## Table of density and volume per atom for crystals of space group Fmmm

This table gives calculated density and volume per atom for 9 crystals of space group Fmmm. The method is SevenNet-l3i5, and the calculations were done in SevenNet. The mean atomic mass is taken from the formula of each crystal. It is not a result of the calculations.

| crystal | density (g/cm³) | volume per atom (Å³) | mean atomic mass (u) |
|---|---|---|---|
| SrCu2As2 | 6.26 | 19.33 | 73 |
| Ta3Mo2 | 14.12 | 17.28 | 147 |
| TaW2 | 18.10 | 16.78 | 183 |
| TaMo4 | 11.51 | 16.30 | 113 |
| VMo2Si6 | 5.67 | 13.38 | 46 |
| Sc2AlIn3N6 | 6.33 | 11.92 | 45 |
| TiMnB | 6.25 | 10.06 | 38 |
| VMnB | 6.68 | 9.66 | 39 |
| Si6GeSnO16 | 4.85 | 8.79 | 26 |

TaW2 has the highest density in the table, 18.10 g/cm³. The lowest density belongs to Si6GeSnO16, at 4.85 g/cm³. In most pairs of crystals, the one with the higher mean atomic mass also has the higher density. Compare SrCu2As2 with VMnB. With 73 u against 39 u, SrCu2As2 has the higher mean atomic mass. Its density, however, is lower, at 6.26 g/cm³ against 6.68 g/cm³. SrCu2As2 has the heavier atoms, yet it is the less dense of the two. The reason is that its atoms take up more room: 19.33 Å³ per atom against 9.66 Å³ for VMnB. Of the crystals listed, 3 contain tantalum. Their mean density is 14.58 g/cm³, while the remaining crystals average 6.01 g/cm³.